Calculated density, band gap, formation energy and volume per atom for crystals of four elements

Below are 10 crystals of four elements with their density, band gap, formation energy and volume per atom. All values were calculated in VASP at the PW91 level.

```
crystal             density (g/cm³)  band gap (eV)  formation energy (eV/atom)  volume per atom (Å³)
Ba3SrNb2O9 (P-3m1)              5.7           3.00                       −3.03                  16.1
BaTiCO (P3m1)                   4.7           1.29                       −1.22                  18.8
Sr2LaRuO6 (R-3)                 5.6           0.26                       −2.47                  15.1
BaHf2PbO6 (P4/mmm)              9.1           3.38                       −3.06                  14.5
ScTaPb2O6 (Fm-3m)               8.9           2.59                       −2.46                  13.7
Ba3SrTa2O9 (P-3m1)              7.0           3.45                       −3.10                  16.0
Sr2TiNbO6 (P4/mmm)              5.3           0.00                       −3.06                  13.0
GaInAsP (R3m)                   4.8           0.00                       −0.26                  25.1
KAgMo2C2 (P-6m2)                6.3           0.00                        0.46                  15.9
Ga2InAsN2 (P3m1)                5.8           0.00                       −0.03                  16.9
```

There is a general tendency here for a larger band gap to go with a lower formation energy. BaTiCO goes against this: its band gap is larger than that of Sr2TiNbO6 (1.29 eV against 0.00 eV), yet its formation energy of −1.22 eV/atom is higher than the −3.06 eV/atom of Sr2TiNbO6. The 4 crystals that contain barium have a mean band gap of 2.78 eV, the others one of 0.47 eV.

PW91 generally overestimates volumes a little. Densities are therefore slightly underestimated.